### Maximum atomic spin moment, degree of spin polarisation near the Fermi level and density of states near the Fermi level for a set of crystals that contain oxygen

This section reports the maximum atomic spin moment, degree of spin polarisation near the Fermi level and density of states near the Fermi level of 6 crystals that contain oxygen. The values were computed at the BEEF-vdW level using VASP. Unlike the other columns, the mean atomic mass comes from the formula alone.

```
crystal	mean atomic mass (u)	max. spin moment of an atom (μB)	degree of spin polarisation (%)	DOS within 0.2 eV of the Fermi level (states/eV per atom)
La2NiO4 (I4/mmm)	57.2	1.02	59.10	0.286
SrRuO3 (I4/mcm)	47.3	1.41	59.55	0.371
SrNi2O3 (Cmmm)	42.2	0.36	44.62	0.676
SrVO3 (cubic perovskite)	37.3	0.34	18.72	0.365
VO2 (rutile)	27.6	1.07	99.55	0.536
VO2 (P4_2/mnm)	27.6	1.07	99.51	0.538
```

The table shows a tendency for the maximum atomic spin moment to grow as the degree of spin polarisation near the Fermi level grows. The tendency does not hold for VO2 (rutile) and SrRuO3. Of the two, VO2 (rutile) has the higher degree of spin polarisation near the Fermi level, at 99.55 % compared with 59.55 %. Its maximum atomic spin moment, however, is smaller: 1.07 μB compared with 1.41 μB. A mean degree of spin polarisation near the Fermi level of 40.96 % is found for the 3 crystals that contain strontium. The rest of the table gives a mean of 86.05 %. The degree of spin polarisation near the Fermi level ranges from 18.72 % for SrVO3 to 99.55 % for VO2 (rutile).